**Formation energy and volume per atom in crystals that contain molybdenum**

Using MACE-MPA-0 as implemented in MACE, the formation energy and volume per atom were computed for 9 crystals that contain molybdenum. The table summarizes these values.

```
crystal	structure	formation energy (eV/atom)	volume per atom (Å³)
WMo	P4/mmm	-0.0047	15.849
MoGe2	P6_222	-0.1274	15.422
WMoSi4	C2/m	-0.4346	13.534
MoN	P6_3mc	-0.3832	9.948
TaNb2MoC3	R3m	-0.4807	12.142
MnGa2Mo	P2_1/m	-0.0831	14.503
W3Mo2	C2/m	-0.0016	15.891
CoMo2S4	C2/m	-0.6171	15.299
AgMo3	Pm-3n	0.3690	15.977
```

The values of formation energy span the interval between CoMo2S4, at −0.6171 eV/atom, and AgMo3, at 0.3690 eV/atom. Crystals with a larger volume per atom tend to have a higher formation energy as well, although the relation is not strict. Not every pair follows this rule. With 15.299 Å³ against 9.948 Å³, CoMo2S4 has a larger volume per atom than MoN, but its formation energy is lower: −0.6171 eV/atom compared with −0.3832 eV/atom. A similar volume per atom does not guarantee a similar formation energy. For MoGe2 the two values are 15.422 Å³ and −0.1274 eV/atom, and for CoMo2S4 they are 15.299 Å³ and −0.6171 eV/atom.